Lattice parameter b, lattice parameter a and band gap in a set of crystals of space group P2_1 that contain bismuth

This table holds calculated lattice parameter b, lattice parameter a and band gap for 7 crystals of space group P2_1 that contain bismuth. The method was PBE, run in VASP 6.6.1.

```
crystal      b (Å)   a (Å)  band gap (eV)
AlCo2Bi     4.9641  4.9021          0.000
InBiF4      5.6408  5.6406          3.102
Pd2BiAsBr2  6.9300  6.2058          0.000
NaBiP2Se6   7.6027  7.0483          1.695
KBiP2Se6    7.8383  7.0741          1.801
RbBiP2Se6   7.8398  7.1379          1.899
CsBiP2Se6   7.8603  7.2344          1.919
```

The lattice parameter b ranges from 4.9641 Å for AlCo2Bi to 7.8603 Å for CsBiP2Se6. The order by lattice parameter b and the order by lattice parameter a are identical here.

Down one group of the periodic table the lattice parameter b climbs step by step: NaBiP2Se6 7.6027 Å, KBiP2Se6 7.8383 Å, RbBiP2Se6 7.8398 Å, CsBiP2Se6 7.8603 Å. 4 crystals in the table contain selenium. Their mean lattice parameter b is 7.7853 Å. The rest average 5.8450 Å.